The degree of spin polarisation near the Fermi level, elastic constant C33, net spin moment per atom and bulk modulus shown for these 11 crystals of space group P4/mmm are calculated values, obtained with PBEsol in the unnamed code.

```
crystal    degree of spin polarisation (%)  C33 (GPa)  net moment per atom (μB)  bulk modulus (GPa)
Ba2TiFeO6                            41.11      287.4                       0.3               163.0
Ba2MnCrO6                            91.56      271.9                       0.5               174.6
TiCo6AgC2                            51.67      402.6                       0.1               248.9
Co2NiSn                              77.29      258.6                       0.5               195.5
ZrNbV2N4                             17.91      607.2                       0.1               280.3
TaCrC2                               46.86      628.2                       0.5               284.1
LiTiCo6C2                            45.06      384.7                       0.1               224.8
CuAg2Rh                              25.79      186.2                       0.1               161.2
NbCo6Mo                              15.08      351.5                       0.4               254.0
TiAl5AgMo                             2.96      211.7                       0.1               128.3
Al2CoPt                              16.27      266.1                       0.2               193.8
```

Across the table, elastic constants C33 run from 186.2 GPa for CuAg2Rh to 628.2 GPa for TaCrC2. Crystals with a higher bulk modulus tend to have a higher elastic constant C33 as well. Co2NiSn and Ba2TiFeO6 do not fit the pattern. The bulk modulus of Co2NiSn, 195.5 GPa, is higher than that of Ba2TiFeO6, 163.0 GPa, but its elastic constant C33 is lower: 258.6 GPa versus 287.4 GPa.